## Mean nearest-neighbour distance and formation energy of crystals of space group R3m

Here you will find 8 crystals of space group R3m, each with its mean nearest-neighbour distance and formation energy as calculated in VASP 6.6.1 at the rev-vdW-DF2 level.

```
crystal     mean nearest-neighbour distance (Å)  formation energy (eV/atom)
GePb3C6                                   1.914                      1.1419
Si3GePb2C4                                2.050                      0.4557
AgPNCl                                    2.292                      0.2479
Si4GeC3                                   1.957                      0.0296
BSbAsP                                    2.153                     -0.0104
AlCuBrN                                   2.057                     -0.0445
Sb2Te2Se                                  2.978                     -0.1636
Bi2SeO2                                   2.522                     -0.8531
```

- The formation energy ranges from -0.8531 eV/atom for Bi2SeO2 up to 1.1419 eV/atom for GePb3C6.
- A larger mean nearest-neighbour distance tends to come with a lower formation energy in this table.
- It does not hold for AgPNCl and AlCuBrN. Here the crystal with the larger mean nearest-neighbour distance, AgPNCl (2.292 Å against 2.057 Å), is also the one whose formation energy is higher (0.2479 eV/atom against -0.0445 eV/atom).

Calculations of this type leave open whether every one of these crystals can be made, and some have only ever existed on paper.